Using VASP 6.6.1 with PBEsol, we calculated the density and volume per atom of 12 crystals that contain aluminium, and the results are collected in the table. Unlike the other columns, the mean atomic mass comes directly from the formula, not from calculation.

| crystal | structure | density (g/cm³) | volume per atom (Å³) | mean atomic mass (u) |
|---|---|---|---|---|
| AlN | P6_3/mmc | 3.49 | 9.75 | 20 |
| TiAl3 | P1 | 3.36 | 15.89 | 32 |
| Al3Cu | P-4m2 | 4.05 | 14.82 | 36 |
| Al2Cu | I4/mcm | 4.49 | 14.50 | 39 |
| Sc3Al | P6_3/mmc | 3.21 | 20.96 | 40 |
| AlNi2 | P-3m1 | 7.14 | 11.19 | 48 |
| ScAl2As3 | P3m1 | 3.66 | 24.46 | 54 |
| LaYAl4 | F-43m | 4.45 | 20.87 | 56 |
| GaAlAs2 | Pc | 4.50 | 22.77 | 62 |
| AlGaInBAs4 | P1 | 5.02 | 21.59 | 65 |
| Ga3AlAs4 | P-43m | 4.88 | 22.77 | 67 |
| Al3Au | P4/mmm | 7.12 | 16.20 | 69 |

Density and mean atomic mass tend to rise together here: where the density is higher, the mean atomic mass is usually higher too. Al2Cu and ScAl2As3 run against this tendency: Al2Cu has the higher density of the two (4.49 g/cm³ against 3.66 g/cm³), yet its mean atomic mass is lower (39 u against 54 u). Despite heavier atoms, ScAl2As3 is less dense than Al2Cu. Its volume per atom is 24.46 Å³, against 14.50 Å³. Since density is mean atomic mass divided by volume per atom, this accounts for the difference.